# Table: mean nearest-neighbour distance and density, crystals of four elements

Calculated mean nearest-neighbour distance and density for 12 crystals of four elements (PBEsol, the unnamed code). Mean atomic mass comes straight from the formula, not from the calculations.

```
crystal              mean atomic mass (u)  mean nearest-neighbour distance (Å)  density (g/cm³)
Si4GeSnO12 (C222)                    27.5                               1.6407            2.972
Al2GaInP4 (R3m)                      45.3                               2.3791            3.492
CsAsH2O4 (P2_1/m)                    34.2                               1.4931            3.632
Na3Y2ScO6 (C2/m)                     32.3                               2.2404            4.136
Mg2SiGeO6 (C2/m)                     24.5                               1.8768            4.695
Na2Ag2TeSe (P4/nmm)                  78.0                               2.8720            5.633
Ga3In2As3N2 (C2)                     69.2                               2.1546            5.995
Ge4Sn2TeSe5 (P1)                     87.5                               2.7058            5.996
CdPbSeS (R3m)                       107.7                               2.6458            6.449
GaTlTeSe (Ama2)                     120.2                               2.7059            7.256
HfTi3Nb2N6 (P3m1)                    49.3                               2.1479            8.136
TaAlCoRu (P4mm)                      92.0                               2.5869           11.211
```

Where the mean nearest-neighbour distance is larger, the mean atomic mass tends to be higher as well. The trend fails for Na2Ag2TeSe and CdPbSeS. Although the mean nearest-neighbour distance of Na2Ag2TeSe is larger (2.8720 Å, against 2.6458 Å), its mean atomic mass is lower, at 78.0 u against 107.7 u. Of all entries, Na2Ag2TeSe shows the largest mean nearest-neighbour distance (2.8720 Å) and CsAsH2O4 the smallest (1.4931 Å).